## Work function and density of states near the Fermi level for a set of films with (11-20) faces

Listed here are the work function and density of states near the Fermi level of 8 films with (11-20) faces. All values were obtained from PBEsol calculations run in the unnamed plane-wave code.

<table>
<tr><th>crystal</th><th>crystal structure</th><th>film</th><th>work function (eV)</th><th>DOS within 0.2 eV of the Fermi level (states/eV per atom)</th></tr>
<tr><td>Co2NiPd(11-20)</td><td>R-3m</td><td>6.4 Å</td><td>4.657</td><td>1.3</td></tr>
<tr><td>Fe2Si(11-20)</td><td>P-3m1</td><td>3.9 Å</td><td>4.801</td><td>0.9</td></tr>
<tr><td>TiCrC2(11-20)</td><td>R-3m</td><td>4.4 Å</td><td>4.351</td><td>0.6</td></tr>
<tr><td>TaNbC(11-20)</td><td>–</td><td>9 Å, Ta at the surface</td><td>3.556</td><td>0.6</td></tr>
<tr><td>MgMnMo2N4(11-20)</td><td>P-3m1</td><td>5.7 Å</td><td>4.143</td><td>0.6</td></tr>
<tr><td>Zr2CS(11-20)</td><td>P6_3/mmc</td><td>8.5 Å</td><td>3.245</td><td>0.5</td></tr>
<tr><td>Nb2Mo5B14(11-20)</td><td>–</td><td>11 Å, Nb at the surface</td><td>4.838</td><td>0.4</td></tr>
<tr><td>Al2InAsN2(11-20)</td><td>P3m1</td><td>8.7 Å</td><td>4.402</td><td>0.1</td></tr>
</table>

No clear relation between work function and density of states near the Fermi level is seen in this table. Of all entries, Co2NiPd(11-20) has the highest density of states near the Fermi level, at 1.3 states/eV per atom, while Al2InAsN2(11-20) has the lowest density of states near the Fermi level, at 0.1 states/eV per atom.